The table lists the band gap, electron affinity and ionisation energy of 9 single layers that contain oxygen, as calculated with LDA in GPAW. The crystal structures were relaxed beforehand with r2SCAN+D3(BJ).

| crystal | band gap (eV) | electron affinity (eV) | ionisation energy (eV) |
|---|---|---|---|
| AlHO2 | 4.90 | 0.9 | 5.813 |
| CdMoTeO6 | 3.05 | 5.1 | 8.176 |
| ZnCdH4O4 | 2.19 | 2.1 | 4.293 |
| AlClO | 5.84 | 2.2 | 7.989 |
| Hg4TeSO8 | 2.20 | 4.9 | 7.100 |
| CaH2O2 | 4.49 | 0.7 | 5.162 |
| PtO2 | 1.61 | 5.8 | 7.444 |
| MgH2O2 | 3.32 | 1.3 | 4.636 |
| TeSeO6 | 2.65 | 6.7 | 9.309 |

The ionisation energy ranges from 4.293 eV for ZnCdH4O4 to 9.309 eV for TeSeO6. Where the ionisation energy is higher, the electron affinity is, as a rule, larger too. Against this trend, the electron affinity of AlHO2 (0.9 eV) is smaller than that of ZnCdH4O4 (2.1 eV), even though the ionisation energy of AlHO2 (5.813 eV) is higher than that of ZnCdH4O4 (4.293 eV). A mean ionisation energy of 4.976 eV is found for the 4 crystals that contain hydrogen, compared with 8.004 eV for the remainder.